Calculated band gaps for crystals of space group Pnma

The table lists band gaps for 6 crystals of space group Pnma, calculated with vdW-DF-C09 in SIESTA 5.4.2. Structures were relaxed beforehand with PBEsol. Only the mean atomic mass is not computed here. It is derived from the formula.

```
crystal  mean atomic mass (u)  band gap (eV)
Co2P                       50          0.000
Rb2S                       68          2.058
Cs2S                       99          2.221
Na2S                       26          2.231
K2S                        37          2.394
Li2S                       15          3.849
```

The band gap is largest for Li2S and smallest for Co2P, at 3.849 eV and 0.000 eV. Crystals with a larger band gap mostly have a lower mean atomic mass.

The comparison between Cs2S and Co2P breaks the pattern. The band gap is 2.221 eV for Cs2S and 0.000 eV for Co2P, but the mean atomic mass of Cs2S, 99 u, is higher than the 50 u found for Co2P. Along Li2S 3.849 eV, Na2S 2.231 eV, K2S 2.394 eV, Rb2S 2.058 eV, Cs2S 2.221 eV, one element moves down its group, but the band gap neither rises nor falls all the way. A similar band gap does not ensure a similar mean atomic mass: Cs2S and Na2S have 2.221 eV and 2.231 eV, yet 99 u and 26 u.